### Calculated density and volume per atom for crystals that contain carbon

Here are 15 crystals that contain carbon with their density and volume per atom. These values come from r2SCAN calculations run in GPAW 26.7.0. The mean atomic mass isn't a calculated result. It follows directly from the chemical formula.

| crystal | density (g/cm³) | mean atomic mass (u) | volume per atom (Å³) |
|---|---|---|---|
| Ta2VW3C6 (Cm) | 13.5 | 86.4 | 10.59 |
| Hf4CN2 (Cmme) | 13.1 | 107.7 | 13.61 |
| TaC (P6_3/mmc) | 12.3 | 96.5 | 13.02 |
| HfTiWC (P-6m2) | 11.6 | 105.6 | 15.14 |
| HfNbCN (R3m) | 10.7 | 74.4 | 11.52 |
| TaVC2 (P-6) | 9.9 | 64.0 | 10.77 |
| NbCrC (P4/nmm) | 7.5 | 52.3 | 11.55 |
| Ca3Hf3Sn2C2 (P-4m2) | 7.3 | 91.7 | 20.75 |
| HfSiC2 (P6_3mc) | 7.3 | 57.6 | 13.20 |
| Nb4V2C3 (P-3m1) | 7.2 | 56.6 | 13.07 |
| Y3PbC (Pm-3m) | 6.8 | 97.2 | 23.58 |
| GeSn3C4 (P-43m) | 6.6 | 59.6 | 14.91 |
| NbSi2C3 (P3m1) | 4.4 | 30.9 | 11.68 |
| Si2GeC2 (Cm) | 4.1 | 30.6 | 12.36 |
| MgSc2C2 (P-6m2) | 2.9 | 27.6 | 15.63 |

Density and mean atomic mass broadly move in the same direction in this set: a higher density tends to come with a higher mean atomic mass. For TaVC2 and Y3PbC, the density is 9.9 g/cm³ and 6.8 g/cm³, and the mean atomic mass is 64.0 u and 97.2 u. Here the crystal with the higher density has the lower mean atomic mass, against the tendency. Compared with TaVC2, the crystal Y3PbC has heavier atoms but also more volume per atom, 23.58 Å³ against 10.77 Å³. Since density is mean atomic mass over volume per atom, the larger volume makes Y3PbC the less dense one. Another exception: Ta2VW3C6 has a higher density than HfTiWC (13.5 g/cm³ against 11.6 g/cm³), but its mean atomic mass is lower, 86.4 u compared with 105.6 u. HfTiWC is less dense than Ta2VW3C6 despite having heavier atoms. With a volume per atom of 15.14 Å³ against 10.59 Å³, the extra room explains the difference.